For each of 12 crystals of space group P2 that contain oxygen, the following table gives the lattice parameter b, minimum direct gap and lattice parameter a as calculated with PBE in SIESTA.

```
crystal,b (Å),minimum direct gap (eV),a (Å)
NaAlMo2O8,5.778,2.29,4.707
AlAuMo2O8,5.784,0.56,4.717
MgCdW2O8,5.891,3.05,4.932
LuScTa2O8,5.750,3.97,4.948
LaTa2AlO8,5.728,3.72,5.000
Y2TaNbO8,5.503,3.66,5.147
HfSi2SnO8,5.432,2.87,5.357
ZrSiGeO6,6.185,4.42,5.361
ZrHf2SiO8,5.524,3.58,5.495
ZrHf2GeO8,5.583,3.41,5.574
ZrHf2TiO8,5.603,2.96,5.596
Na6BiSbO8,6.766,0.94,5.697
```

Within this set, the lattice parameter b does not follow the lattice parameter a in any obvious way. At the upper end of the range of lattice parameter a lies Na6BiSbO8 with 5.697 Å, and at the lower end NaAlMo2O8 with 4.707 Å. A mean lattice parameter a of 4.808 Å is found for the 3 entries that contain aluminium, while the remaining entries give 5.345 Å.